The table lists the electronic permittivity and maximum zone-centre phonon frequency without LO shift of 7 crystals that contain magnesium. All values come from calculations with r2SCAN in the unnamed plane-wave code.

| crystal | electronic relative permittivity | max. phonon at Γ, no LO shift (cm⁻¹) |
|---|---|---|
| SrMgC4 (Cmmm) | 3.427 | 1969.5 |
| Mg2TaAlO6 (Fm-3m) | 3.977 | 978.9 |
| MgO2 (Pa-3) | 2.849 | 909.0 |
| MgHfF6 (R-3) | 1.931 | 668.1 |
| MgSiAsP (I2_12_12_1) | 8.195 | 463.6 |
| RbMgF3 (cubic perovskite) | 2.145 | 405.1 |
| MgCdSe2 (R3m) | 5.212 | 280.7 |

No crystal here exceeds MgSiAsP in electronic permittivity (8.195), and none falls below MgHfF6 (1.931). No clear pattern connects the maximum zone-centre phonon frequencies without LO shift in this table with the electronic permittivities.